## Table of ionisation energy, band gap and electron affinity for films that contain phosphorus

Below are the ionisation energy, band gap and electron affinity of 9 films that contain phosphorus. The calculations used r2SCAN as implemented in VASP.

| crystal | crystal structure | film | ionisation energy (eV) | band gap (eV) | electron affinity (eV) |
|---|---|---|---|---|---|
| OsP2(010) | Pnnm | 17.7 Å | 5.652 | 0.8 | 4.867 |
| BeCdSn2P4(100) | I-4 | 14.2 Å | 4.872 | 0.2 | 4.697 |
| B2PN(11-20) | R3m | 10.1 Å | 4.896 | 0.2 | 4.684 |
| AlGa4P5(11-20) | R3m | 3.8 Å | 5.927 | 2.3 | 3.671 |
| Na3PN2O6(010) | Imm2 | 15.7 Å | 5.564 | 2.7 | 2.843 |
| CaCuP(11-20) | P6_3/mmc | 4.0 Å | 3.833 | 1.2 | 2.682 |
| Ba2TlPCl2(11-20) | P-6m2 | 6.7 Å | 2.702 | 0.3 | 2.405 |
| Ca2PI(11-20) | R-3m | 12.9 Å | 3.953 | 1.8 | 2.166 |
| Cs4CdAsP(11-20) | R3m | 6.2 Å | 1.635 | 0.7 | 0.943 |

- The ionisation energy ranges from 1.635 eV for Cs4CdAsP(11-20) to 5.927 eV for AlGa4P5(11-20).
- Crystals with a higher ionisation energy mostly have a larger electron affinity as well.
- AlGa4P5(11-20) and BeCdSn2P4(100) go against this tendency. AlGa4P5(11-20) has the higher ionisation energy (5.927 eV against 4.872 eV), yet its electron affinity is smaller: 3.671 eV against 4.697 eV.
- With an ionisation energy of 5.652 eV for OsP2(010) and 5.564 eV for Na3PN2O6(010), the two are close, yet their electron affinities differ: 4.867 eV against 2.843 eV.